### Density of states near the Fermi level and work function across films with (11-20) faces

The table below lists the density of states near the Fermi level and work function of 10 films with (11-20) faces, calculated with LDA in SIESTA. Before these calculations, all structures were relaxed with a different method, r2SCAN.

| crystal | crystal structure | film | DOS within 0.2 eV of the Fermi level (states/eV per atom) | work function (eV) |
|---|---|---|---|---|
| AgRu(11-20) | R-3m | 9.5 Å | 1.459 | 4.476 |
| CuAuSn2(11-20) | P312 | 3.7 Å | 0.450 | 4.549 |
| Pd2Te3(11-20) | R-3 | 10.6 Å | 0.506 | 5.130 |
| Ag(11-20) | R-3m | 5.7 Å | 0.355 | 4.357 |
| HfNbC2(11-20) | P-6m2 | 9.6 Å | 0.617 | 3.416 |
| TaNbCN(11-20) | P3m1 | 6.0 Å | 0.554 | 3.889 |
| Zr2Ti2C3N(11-20) | R-3m | 7.9 Å | 0.307 | 3.504 |
| Ta2CN(11-20) | P3m1 | 9.7 Å | 0.446 | 4.093 |
| CuAuSnBi(11-20) | P3m1 | 8.7 Å | 0.420 | 4.581 |
| Al6NiCuPt2(11-20) | P3m1 | 6.2 Å | 0.405 | 4.705 |

AgRu(11-20) has the highest density of states near the Fermi level in the set, at 1.459 states/eV per atom, while the lowest density of states near the Fermi level belongs to Zr2Ti2C3N(11-20), at 0.307 states/eV per atom. Knowing the work function of a crystal in this set tells us little about its density of states near the Fermi level.